## Maximum gap near the Fermi level, maximum shift of a host atom and outward shift of the neighbours of point defects in crystals that contain aluminium

Each of the 17 point defects in crystals that contain aluminium in this table has its maximum gap near the Fermi level, maximum shift of a host atom and outward shift of the neighbours given, calculated with r2SCAN in the unnamed plane-wave code.

```
crystal      crystal structure                                                                          defect  max. gap near the Fermi level (eV)  max. shift of a host atom (Å)  mean outward shift of neighbours (Å)
AlCuSeS                     Cm  S-on-Se antisite, −2.25% biaxial strain in the (11-20) plane, cell of 36 atoms                                 0.3                           0.07                                   0.0
Al5As2P3                 I-4m2                                Al-on-P antisite (site 1 of 2), cell of 50 atoms                                 0.4                           0.20                                   0.2
Al3Ga4As7                  R3m                               Ga-on-As antisite (site 6 of 7), cell of 56 atoms                                 0.4                           0.09                                   0.0
Al2Ga3Sb4As               Imm2                     Ga-on-Al antisite (next to 2 As and 2 Sb), cell of 50 atoms                                 0.7                           0.01                                   0.0
InAlN2                     R3m                                                    In vacancy, cell of 27 atoms                                 0.8                           0.20                                   0.0
Al4SbAs2P                P-42m                                             As-on-Sb antisite, cell of 64 atoms                                 1.1                           0.14                                  -0.1
Al3SbAs2                  P3m1                                             As-on-Sb antisite, cell of 54 atoms                                 1.2                           0.14                                  -0.1
Al5GaP6                     Cm                                       P vacancy (site 3 of 6), cell of 47 atoms                                 1.2                           0.30                                  -0.2
AlIn2N3                     Cm                                       N vacancy (site 3 of 6), cell of 23 atoms                                 1.4                           0.26                                   0.1
Al4Ga3AsP6                 R3m                               Ga-on-Al antisite (site 3 of 4), cell of 56 atoms                                 1.5                           0.00                                   0.0
ScAlN2                    C2/m                               Al-on-Sc antisite (site 1 of 2), cell of 24 atoms                                 1.5                           0.08                                  -0.1
Ga3AlN4                   C2/m                                             Ga-on-Al antisite, cell of 32 atoms                                 1.7                           0.04                                   0.0
Al2AsP                     R3m                                              P-on-As antisite, cell of 64 atoms                                 1.7                           0.06                                  -0.1
AlGa2N3                     Cm                                       N vacancy (site 3 of 6), cell of 35 atoms                                 2.2                           0.10                                  -0.1
MnAl2O4                 spinel                                                    Al vacancy, cell of 27 atoms                                 2.4                           0.36                                   0.2
Al2GaN3                 Cmc2_1                                             Al-on-Ga antisite, cell of 48 atoms                                 4.0                           0.06                                   0.0
Mg2Al3GaO8                R-3m                                             Ga-on-Mg antisite, cell of 28 atoms                                 4.3                           0.05                                   0.0
```

No clear link between the maximum gap near the Fermi level and the maximum shift of a host atom shows up in these rows. The maximum gap near the Fermi level ranges from 0.3 eV for the S-on-Se antisite in AlCuSeS up to 4.3 eV for the Ga-on-Mg antisite in Mg2Al3GaO8.